This entry records the minimum optical phonon frequency and refractive index of 6 crystals of space group I-4m2. The values came from PBE calculations run in Quantum ESPRESSO.

```
crystal    min. optical phonon at Γ (cm⁻¹)  long-wavelength refractive index
Hf2SiSnO8                               41                               2.1
TaAlO4                                 168                               2.1
ZrHfSi2O8                              141                               2.0
Y2GaInN4                              -210                               3.1
ZrHfO4                                 127                               2.1
B3PN2                                  354                               2.7
```

At the top of the range for minimum optical phonon frequency stood B3PN2 with 354 cm⁻¹, and at the bottom stood Y2GaInN4 with -210 cm⁻¹. No clear tendency linked the refractive index to the minimum optical phonon frequency among these crystals.

The phonon table listed an imaginary mode as a negative frequency. Such a mode meant that the structure was not stable in this form.